## Results for crystals of three elements: density and Debye temperature

The table lists the density and Debye temperature of 13 crystals of three elements, which I calculated with PBEsol in the unnamed plane-wave code. I list the mean atomic mass for reference. It comes from the formula, not from the calculations.

```
crystal   structure  density (g/cm³)  mean atomic mass (u)  elastic Debye temperature (K)
SiCO4            P2            3.016                  17.3                         774.53
TiVO4         I-4m2            4.128                  27.1                         507.46
Ti3MoN4        Pmmm            6.515                  36.9                         780.27
YScN2          Pmmn            5.272                  40.5                         722.07
Sc2GeS         R-3m            4.333                  48.7                         390.14
LuY3O6           R3            6.352                  53.8                         446.17
LuNbO4         P2_1            7.992                  55.3                         478.42
Ga2SbP        I-42d            5.077                  73.0                         325.07
TaAl2Cu      P4/mmm            8.516                  74.6                         448.94
Nb2Fe3Mo       R-3m            9.281                  74.9                         470.22
GaRu3Ge2     P6/mmm            8.759                  86.4                         317.14
YAgSn         P-62m            7.688                 105.2                         284.47
TaFeRu2     Heusler           12.818                 109.7                         403.18
```

- At the top of the range in Debye temperature is Ti3MoN4 with 780.27 K, at the bottom YAgSn with 284.47 K.
- Broadly, the Debye temperature falls as the mean atomic mass rises across the table, though not in every case.
- An exception to this tendency: Nb2Fe3Mo has a mean atomic mass of 74.9 u, above the 48.7 u of Sc2GeS, but its Debye temperature (470.22 K) is higher than that of Sc2GeS (390.14 K).
- TaFeRu2 and Ga2SbP are a further exception: TaFeRu2 has the higher mean atomic mass (109.7 u against 73.0 u), yet its Debye temperature is higher than that of Ga2SbP (403.18 K against 325.07 K).